The effective hole mass and mean nearest-neighbour distance below were calculated for 11 sheets that contain tin with rev-vdW-DF2, using Quantum ESPRESSO.

| crystal | form | hole mass (mₑ) | mean nearest-neighbour distance (Å) |
|---|---|---|---|
| SnO | 3 layers | 2.3 | 2.25 |
| SnPb3O4 | 2 layers | 8.0 | 2.28 |
| GeSnS3 | 2 layers | 0.7 | 2.32 |
| PtSnSe2S2 | 3 layers | 0.8 | 2.48 |
| ZrSn2S6 | single layer | 0.4 | 2.58 |
| GeSnSe2 | 3 layers | 0.3 | 2.64 |
| GeSnBi4Te8 | 2 layers | 0.3 | 3.06 |
| ZrSnF6 | single layer | 3.7 | 2.08 |
| ZnSnSeS | single layer | 2.0 | 2.49 |
| PtSn2S6 | 2 layers | 0.5 | 2.48 |
| PtSnS4 | single layer | 0.5 | 2.44 |

In most cases, a crystal with a larger mean nearest-neighbour distance has a smaller effective hole mass. Not all crystals follow this. ZnSnSeS has a larger mean nearest-neighbour distance than PtSnS4 (2.49 Å against 2.44 Å) but a larger effective hole mass (2.0 mₑ against 0.5 mₑ). Mean effective hole mass: 0.8 mₑ for the 6 crystals that contain sulfur, 2.9 mₑ for the others.